**Elastic constant C13, elastic constant C33 and band gap of crystals that contain oxygen**

Here are 7 crystals that contain oxygen. The columns show elastic constant C13, elastic constant C33 and band gap. These are calculated values. The method is rev-vdW-DF2, and the program is Quantum ESPRESSO 7.5. The mean atomic mass comes straight from the chemical formula. It is not part of the calculations.

| crystal | structure | mean atomic mass (u) | C13 (GPa) | C33 (GPa) | band gap (eV) |
|---|---|---|---|---|---|
| AlBCO | P3m1 | 16 | 16.47 | 57.12 | 1.3 |
| Si3SnO6 | R3 | 30 | 7.48 | 36.32 | 1.6 |
| Cd3H4O5 | P-3m1 | 35 | 20.65 | 62.44 | 0.8 |
| ZrMo2O8 | P-3m1 | 37 | 20.78 | 13.34 | 3.1 |
| ZnO | P4_2/mnm | 41 | 117.64 | 226.55 | 0.7 |
| PdO2 | CdI2 type | 46 | 30.08 | 44.63 | 0.8 |
| SnPb3O6 | R3 | 84 | 40.72 | 32.67 | 1.6 |

There is an inverse trend here. Where the elastic constant C33 is higher, the band gap is mostly smaller. An exception is AlBCO compared with PdO2. Its elastic constant C33 is higher: 57.12 GPa versus 44.63 GPa. Its band gap is larger: 1.3 eV versus 0.8 eV. ZnO has the highest elastic constant C33 in the table, at 226.55 GPa. ZrMo2O8 has the lowest, at 13.34 GPa.